## Table of change in volume per atom and distance to the site's neighbours for point defects in crystals that contain titanium

We look at 9 point defects in crystals that contain titanium in this table. The change in volume per atom and distance to the site's neighbours were calculated with r2SCAN+SOC, using the unnamed code.

| crystal | crystal structure | defect | change in volume (%) | mean distance to neighbours (Å) |
|---|---|---|---|---|
| Ti6SiGe2 | P-62m | As-doped, cell of 54 atoms | 0.1 | 2.59 |
| Ti10Ga6C | P-31m | 10% Ta | 0.5 | 2.70 |
| Ti3Au | Pm-3n | Cd-doped, cell of 64 atoms | 0.4 | 2.88 |
| Ti5Ge3N | P6_3/mcm | S-doped, cell of 36 atoms | 2.6 | 2.38 |
| Ti3WSi8 | Amm2 | Ge-doped, cell of 36 atoms | 0.7 | 2.54 |
| TiCoSi | P-62m | Hf-doped, cell of 27 atoms | 1.3 | 2.84 |
| TiFe4Si3 | P4/mmm | Sb-doped, cell of 32 atoms | 2.8 | 2.46 |
| Ti2InN | P6_3/mmc | B-doped, cell of 32 atoms | 1.7 | 2.15 |
| TiS | NiAs type | 4.17% Se | 0.6 | 2.55 |

The largest change in volume per atom belongs to Sb-doped TiFe4Si3 (2.8 %). The smallest change in volume per atom belongs to As-doped Ti6SiGe2 (0.1 %). In most cases a larger change in volume per atom goes with a smaller distance to the site's neighbours. Hf-doped TiCoSi and As-doped Ti6SiGe2 break the pattern. Hf-doped TiCoSi has the larger change in volume per atom, at 1.3 % against 0.1 %. Its distance to the site's neighbours, 2.84 Å, is larger than the 2.59 Å of As-doped Ti6SiGe2. Also look at Sb-doped TiFe4Si3 and B-doped Ti2InN. With 2.8 %, Sb-doped TiFe4Si3 has a larger change in volume per atom than B-doped Ti2InN, which has 1.7 %. The distance to the site's neighbours does not follow. It is 2.46 Å for Sb-doped TiFe4Si3 and 2.15 Å for B-doped Ti2InN. So the distance to the site's neighbours of Sb-doped TiFe4Si3 is larger.